Results for crystals that contain calcium: formation energy, volume per atom and density

Entries: 11 crystals that contain calcium. Columns: formation energy, volume per atom and density, as calculated with MACE-MPA-0 in MACE. The mean atomic mass follows directly from the formula and is not a calculated value.

```
crystal	mean atomic mass (u)	formation energy (eV/atom)	volume per atom (Å³)	density (g/cm³)
Ca6SiGeO2 (Imm2)	37.32	-1.5878	21.635	2.864
CaAl2SiPb (P3m1)	65.87	-0.1528	24.288	4.503
SrCaTi2O6 (R3m)	31.94	-3.2668	12.167	4.360
CaPb3 (Cu3Au type)	165.42	-0.3215	30.338	9.054
Ca2AuN (Heusler)	72.78	-0.2680	20.023	6.036
BaCa3Zn2N4 (Amm2)	44.44	-0.5926	18.307	4.030
CaSn2PbO6 (Pmm2)	58.07	-1.9004	13.982	6.896
BaCaZrNbO6 (Cm)	45.75	-3.0767	14.430	5.265
Ba2SrCaNb2O9 (P-3m1)	48.81	-2.9253	16.035	5.055
CaZn6CdS8 (P-42m)	50.08	-0.8884	22.170	3.751
BaCaZr2O6 (Cmmm)	45.59	-3.3202	14.653	5.166
```

CaPb3 has the largest volume per atom (30.338 Å³), SrCaTi2O6 the smallest (12.167 Å³). In most cases a larger volume per atom comes with a higher formation energy. Not every pair follows this. For Ca6SiGeO2 the volume per atom is 21.635 Å³, for BaCa3Zn2N4 it is 18.307 Å³, yet the formation energy of Ca6SiGeO2, at −1.5878 eV/atom, is lower than the −0.5926 eV/atom of BaCa3Zn2N4. Crystals that contain oxygen, 6 in all, show a mean volume per atom of 15.484 Å³. For the others the mean is 23.025 Å³.